## A survey of band gaps in crystals that contain tin

Here we compare 9 crystals that contain tin in terms of their band gaps. The values were computed with PBE, using Quantum ESPRESSO. The crystal structures had been relaxed beforehand with PBEsol. The mean atomic mass is not a result of the calculations. It follows directly from the chemical formula.

```
crystal	band gap (eV)	mean atomic mass (u)
MgCdGeSnO6 (R3)	1.6	42
ZrHfSnPb3O9 (Cm)	3.1	77
Ca2Sn5Pb (Pmmm)	0.0	110
IrSn (P6/mmm)	0.0	155
Si9Sn (Imm2)	0.2	37
Si3SnO8 (Immm)	3.6	28
Si3SnO8 (Cmmm)	3.4	28
Sr3HfSnO7 (I4mm)	3.2	56
Si3Sn (P-3m1)	0.0	51
```

The mean atomic mass and the band gap broadly run against each other: where the mean atomic mass is higher, the band gap is usually smaller. One exception is Sr3HfSnO7: its mean atomic mass of 56 u is higher than that of Si9Sn (37 u), but its band gap, 3.2 eV, is larger than the 0.2 eV of Si9Sn. For the 5 crystals that contain oxygen, the band gap averages 3.0 eV. The other crystals in the table average 0.1 eV.